Crystals that contain palladium: formation energy, Debye temperature, density and elastic constant C44

The table lists the formation energy, Debye temperature, density and elastic constant C44 of 9 crystals that contain palladium, calculated with SevenNet-0 in SevenNet 0.13.0.

```
crystal	structure	formation energy (eV/atom)	elastic Debye temperature (K)	density (g/cm³)	C44 (GPa)
Pd2Si	antifluorite	-0.6594	304	8.446	42
Co6PdPtSi8	R3	-0.5519	415	7.709	68
NiPdSi	P3m1	-0.4971	218	8.003	30
PdSe2	Pa-3	-0.2807	108	7.221	4
PdRuSn8	I-4c2	-0.1997	134	7.957	7
FePd	NiAs type	-0.0590	307	9.636	43
Ag6AuPd	P4/mmm	-0.0524	164	11.138	24
NiPd	WC type	0.0683	307	10.246	43
CoNiPd	P3m1	0.1019	353	9.806	49
```

No crystal in the table exceeds the elastic constant C44 of Co6PdPtSi8, 68 GPa, and none falls below that of PdSe2, 4 GPa. The mean elastic constant C44 is 47 GPa among the 3 crystals that contain silicon and 28 GPa among the others.